**Films with (001) faces: calculated band gap and ionisation energy**

Calculated values of band gap and ionisation energy are reported here for 18 films with (001) faces. They were obtained with VASP 6.6.1 at the HSE06 level. The crystal structures had previously been relaxed with PBEsol.

```
crystal       crystal structure                               film  band gap (eV)  ionisation energy (eV)
Ag2Te(001)               P2_1/c                              3.8 Å           0.48                   3.953
PdPtTe4(001)             P2_1/c                              6.6 Å           0.55                   5.191
Ca3AsN(001)                Pnma                             13.3 Å           0.95                   2.363
CdSb(001)                  Pbca                             17.1 Å           1.00                   4.759
CrF2(001)                P2_1/c                             11.8 Å           1.38                   4.892
SiGe2Br(001)                  –  10 Å, H-capped, Br at the surface           1.42                   5.840
Li4NF(001)               I4_1/a                              9.8 Å           1.61                   2.983
KAuCl2(001)                   –            12 Å, Au at the surface           2.05                   7.549
Si(001)                 diamond                    6.8 Å, H-capped           2.41                   5.753
CaTe(001)             rock salt                             18.9 Å           2.41                   5.074
Ge2SnO6(001)               C2/c                              5.3 Å           2.67                   7.858
MgZnO2(001)                   –            11 Å, Zn at the surface           2.98                   5.500
LiGaO2(001)            I4_1/amd                              8.5 Å           3.16                   6.730
TiO2(001)                  Pbcn                              9.8 Å           4.03                   7.979
AlN(001)              rock salt                              8.1 Å           4.31                   5.616
Ca2MgO3(001)                  –            14 Å, Mg at the surface           4.37                   6.634
HfTiO4(001)                P2/c                              5.0 Å           4.44                   7.044
CdPbF4(001)                   –             8 Å, Cd at the surface           5.21                   8.247
```

The band gap ranges from 0.48 eV for Ag2Te(001) to 5.21 eV for CdPbF4(001). There is a broad tendency for the ionisation energy to increase with the band gap: entries with a larger band gap mostly show a higher ionisation energy. AlN(001) and KAuCl2(001) provide a counterexample. The band gap of AlN(001) is larger (4.31 eV against 2.05 eV), but the ionisation energy of AlN(001) is lower (5.616 eV against 7.549 eV). A mean band gap of 1.15 eV is found for the 3 crystals that contain tellurium, and a mean of 2.80 eV for all others.